Calculated ionisation energy and mean nearest-neighbour distance of films that contain oxygen

For 10 films that contain oxygen, the ionisation energy and mean nearest-neighbour distance were computed with PBEsol in the unnamed plane-wave code, and the results appear in the table.

<table>
<tr><th>crystal</th><th>crystal structure</th><th>film</th><th>ionisation energy (eV)</th><th>mean nearest-neighbour distance (Å)</th></tr>
<tr><td>HgSO4(100)</td><td>Pmn2_1</td><td>9.8 Å</td><td>7.59</td><td>1.613</td></tr>
<tr><td>BiVO4(101)</td><td>I4_1/a</td><td>9.3 Å</td><td>6.07</td><td>1.795</td></tr>
<tr><td>WTeO6(10-10)</td><td>R-3</td><td>7.3 Å</td><td>7.90</td><td>1.812</td></tr>
<tr><td>ZrGe2O6(10-11)</td><td>P-31m</td><td>12.4 Å</td><td>7.12</td><td>1.875</td></tr>
<tr><td>ScGaO3(11-20)</td><td>R3c</td><td>7.7 Å</td><td>6.73</td><td>1.901</td></tr>
<tr><td>Li2VO2F(110)</td><td>C2/m</td><td>7.9 Å</td><td>3.14</td><td>1.909</td></tr>
<tr><td>MgZnO2(010)</td><td>Pmc2_1</td><td>16.8 Å</td><td>5.16</td><td>1.942</td></tr>
<tr><td>SrBiSbO6(11-20)</td><td>P312</td><td>5.4 Å</td><td>6.59</td><td>2.001</td></tr>
<tr><td>LaBiTeO2(100)</td><td>I4mm</td><td>8.1 Å</td><td>3.97</td><td>2.387</td></tr>
<tr><td>K2O(110)</td><td>antifluorite</td><td>9.0 Å</td><td>2.47</td><td>2.627</td></tr>
</table>

Broadly, the crystals with the higher ionisation energies were those with the smaller mean nearest-neighbour distances. One exception was ZrGe2O6(10-11) compared with BiVO4(101). Its ionisation energy was higher, at 7.12 eV versus 6.07 eV, but its mean nearest-neighbour distance, at 1.875 Å, was larger than the 1.795 Å of BiVO4(101). The ionisation energy ranged from 2.47 eV for K2O(110) to 7.90 eV for WTeO6(10-10).